The table below lists the substitution energy, distance to the site's neighbours and maximum gap near the Fermi level of 14 gallium-doped crystals, all calculated with PBE+D3(BJ) in VASP 6.6.1.

```
crystal    crystal structure                                                                 defect  substitution energy (eV)  mean distance to neighbours (Å)  max. gap near the Fermi level (eV)
PbI2               CdI2 type  Ga-doped, −0.75% biaxial strain in the (0001) plane, cell of 27 atoms                     1.184                            3.016                                1.33
WMo3S8                 P-6m2                                             Ga-doped, cell of 48 atoms                     4.670                            2.429                                0.47
Li2AlInS4                I-4                                             Ga-doped, cell of 32 atoms                    −0.339                            2.297                                3.06
PtSnSeS3                  Pm                                             Ga-doped, cell of 24 atoms                     0.246                            2.506                                0.29
Sn3Se2S4               P-3m1                                             Ga-doped, cell of 36 atoms                     0.750                            2.518                                0.67
MgCl2              CdI2 type                                             Ga-doped, cell of 27 atoms                     3.660                            2.592                                2.57
ZnSiN2                   R3m                                             Ga-doped, cell of 28 atoms                     0.132                            1.927                                0.85
In4Se3S                 P3m1                                             Ga-doped, cell of 32 atoms                    −0.083                            2.536                                0.38
SnS2               CdI2 type                                             Ga-doped, cell of 27 atoms                     0.820                            2.501                                1.04
ZnAl2SiO6              P-3m1                                             Ga-doped, cell of 40 atoms                     1.178                            2.037                                2.42
AlBPN                  P-6m2                                             Ga-doped, cell of 36 atoms                     1.527                            1.871                                0.58
Mo2SeS3                  R3m                                             Ga-doped, cell of 24 atoms                     4.507                            2.454                                0.68
MgAl2SiO6              P-3m1                                             Ga-doped, cell of 40 atoms                     3.185                            2.001                                3.08
Sn2SeS3                 P3m1     Ga-doped, +1% biaxial strain in the (0001) plane, cell of 24 atoms                     0.796                            2.524                                0.45
```

The maximum gap near the Fermi level is largest for Ga-doped MgAl2SiO6 (3.08 eV) and smallest for Ga-doped PtSnSeS3 (0.29 eV). The distance to the site's neighbours and the maximum gap near the Fermi level do not appear to be related in any systematic way here. All defects are neutral, and their energies refer to atoms exchanged with the pure elements.